## Crystals that contain lanthanum, mean nearest-neighbour distance, minimum optical phonon frequency and maximum zone-centre phonon frequency without LO shift

Below are 10 crystals that contain lanthanum with their mean nearest-neighbour distance, minimum optical phonon frequency and maximum zone-centre phonon frequency without LO shift. All values were calculated in MACE at the MACE-MPA-0 level.

```
crystal     structure  mean nearest-neighbour distance (Å)  min. optical phonon at Γ (cm⁻¹)  max. phonon at Γ, no LO shift (cm⁻¹)
Ba2LaAg3O7       Pmmm                                2.246                              -70                                   596
LaLuY2O6         P3m1                                2.308                               62                                   555
LaYGa2O6         P3m1                                2.174                              -29                                   561
LaLu2AlO6        I4/m                                2.009                             -267                                   829
LaAl2C         P6_222                                2.344                               58                                   493
NaLaHf2O6        Cmmm                                2.174                              -95                                   771
LaSc3O6            R3                                2.110                              111                                   619
La2GaRuO6      P4/mmm                                2.114                              -68                                   682
NaLaTi2O6        Amm2                                2.064                               44                                   782
La2MoN2O2       P-6m2                                2.293                               11                                   490
```

There is a general tendency here for a higher maximum zone-centre phonon frequency without LO shift to go with a smaller mean nearest-neighbour distance. Against the trend, NaLaHf2O6 has a mean nearest-neighbour distance of 2.174 Å, larger than the 2.110 Å of LaSc3O6, even though its maximum zone-centre phonon frequency without LO shift of 771 cm⁻¹ is higher than the 619 cm⁻¹ of LaSc3O6. The largest mean nearest-neighbour distance in the table is that of LaAl2C (2.344 Å), the smallest that of LaLu2AlO6 (2.009 Å).

Frequencies listed as negative are imaginary. Where they occur, the structure is not stable in this form.